Results for crystals that contain titanium: volume per atom and density

This table holds volume per atom and density of 12 crystals that contain titanium, all worked out by calculation in VASP with PBEsol.

```
crystal	structure	volume per atom (Å³)	density (g/cm³)
TiTe	NiAs type	20.4	7.140
TiTa	P-6m2	17.4	10.935
TiTa2Si2	P4/mbm	15.2	10.200
TiAl8Ni3	C222	14.9	4.088
Hf3Ti3Al2C4	P-3m1	13.7	7.866
Ti5Si3C	P6_3/mcm	13.5	4.591
TiCo2PtSi4	Pm	13.4	7.302
Zr2HfTi5N4	Amm2	13.3	6.809
TiTa2Co8W	P3m1	11.9	12.375
LiTiWO5	Amm2	11.6	5.705
MgTi4FeO8	F-43m	10.6	4.464
ZrTiTa2N4	Pmm2	10.5	10.986
```

The density and the volume per atom appear unrelated across this table. Mean atomic mass in u, divided by volume per atom in Å³, then multiplied by 1.6605, gives the density in g/cm³.

TiTa and ZrTiTa2N4 have nearly the same density (10.935 g/cm³ and 10.986 g/cm³) but clearly different volume per atom: 17.4 Å³ against 10.5 Å³. The volume per atom ranges from 10.5 Å³ for ZrTiTa2N4 to 20.4 Å³ for TiTe.